Computed density of states near the Fermi level, surface energy and work function of films that contain tantalum

We run VASP 6.6.1 with PBEsol on 7 films that contain tantalum and report their calculated density of states near the Fermi level, surface energy and work function in the table.

| crystal | crystal structure | film | DOS within 0.2 eV of the Fermi level (states/eV per atom) | surface energy (J/m²) | work function (eV) |
|---|---|---|---|---|---|
| TaMo2(100) | Fmmm | 9.5 Å | 1.03 | 3.64 | 4.0 |
| Ta4V(010) | Fmmm | 4.6 Å | 1.43 | 2.55 | 4.7 |
| TaNbC2(100) | C2/m | 6.3 Å | 0.43 | 3.52 | 4.2 |
| TiTaAl2Ru4(11-20) | R-3m | 6.4 Å | 0.66 | 2.78 | 4.6 |
| TiTa2C3(100) | C2/m | 6.6 Å | 0.24 | 1.85 | 3.6 |
| TaNb(010) | Cmmm | 7.0 Å | 1.31 | 2.46 | 4.8 |
| TaNb2N3(010) | Amm2 | 4.4 Å | 0.93 | 3.34 | 4.0 |

The surface energy does not follow the work function in any clear way here. Of all entries, TaMo2(100) has the highest surface energy, at 3.64 J/m², and TiTa2C3(100) has the lowest, at 1.85 J/m².